Crystals that contain germanium, with shear modulus and Debye temperature

Here are 14 crystals that contain germanium. The shear modulus and Debye temperature in each row come from GFN1-xTB calculations run in tblite.

| crystal | structure | shear modulus (GPa) | elastic Debye temperature (K) |
|---|---|---|---|
| Si2GeSn5 | Cm | 19 | 209.8 |
| Ge8Sn3C | Pm | 20 | 221.8 |
| Si3GeSn4 | Cm | 20 | 228.2 |
| Si2Ge3Sn3 | Fmm2 | 25 | 253.5 |
| Si6GeSn5 | Cm | 25 | 270.7 |
| Ge4Sn | R3m | 27 | 255.2 |
| SiGe2Sn | P-4m2 | 27 | 271.3 |
| Si2GeSn | P31m | 32 | 317.5 |
| Si3Ge4Sn | P-43m | 32 | 315.7 |
| Si7GeSn2 | Imm2 | 34 | 359.2 |
| Si2Ge7Sn | Imm2 | 34 | 311.0 |
| Si4Ge5Sn | Imm2 | 36 | 338.7 |
| Si8GeSn | R3m | 38 | 413.0 |
| ZrSi4GeN8 | F-43m | 97 | 705.8 |

The Debye temperature ranges from 209.8 K for Si2GeSn5 up to 705.8 K for ZrSi4GeN8. Crystals with a higher shear modulus mostly have a higher Debye temperature too. Si2Ge7Sn and Si2GeSn go against this. Si2Ge7Sn has the higher shear modulus, 34 GPa to 32 GPa, while its Debye temperature of 311.0 K is lower than the 317.5 K of Si2GeSn.